Calculated Debye temperature and mean nearest-neighbour distance for crystals of space group Pm-3m

Below are the calculated Debye temperature and mean nearest-neighbour distance of 11 crystals of space group Pm-3m. The calculations used PBE as implemented in the unnamed plane-wave code.

| crystal | elastic Debye temperature (K) | mean nearest-neighbour distance (Å) |
|---|---|---|
| La4Bi3Sb | 188.8 | 3.315 |
| La4BiSb3 | 207.6 | 3.287 |
| MgZn3Se4 | 301.6 | 2.704 |
| BaEu3O4 | 330.3 | 2.606 |
| Mn4P | 331.8 | 2.334 |
| Sc3InB | 434.6 | 2.538 |
| Ta4SiC3 | 494.3 | 2.330 |
| Hf4CN3 | 515.1 | 2.287 |
| GaFe3C | 530.3 | 2.036 |
| Al8Fe4Co3Ni | 653.7 | 2.467 |
| Sc4CN3 | 822.0 | 2.277 |

On the whole, mean nearest-neighbour distance and Debye temperature move in opposite directions here: where the mean nearest-neighbour distance is larger, the Debye temperature is mostly lower. The comparison of Al8Fe4Co3Ni with Ta4SiC3 runs against the tendency: the mean nearest-neighbour distance of Al8Fe4Co3Ni is larger (2.467 Å against 2.330 Å), whereas its Debye temperature is higher (653.7 K against 494.3 K). For Hf4CN3 and Sc4CN3, the mean nearest-neighbour distance is nearly equal (2.287 Å against 2.277 Å), whereas the Debye temperature differs markedly (515.1 K against 822.0 K).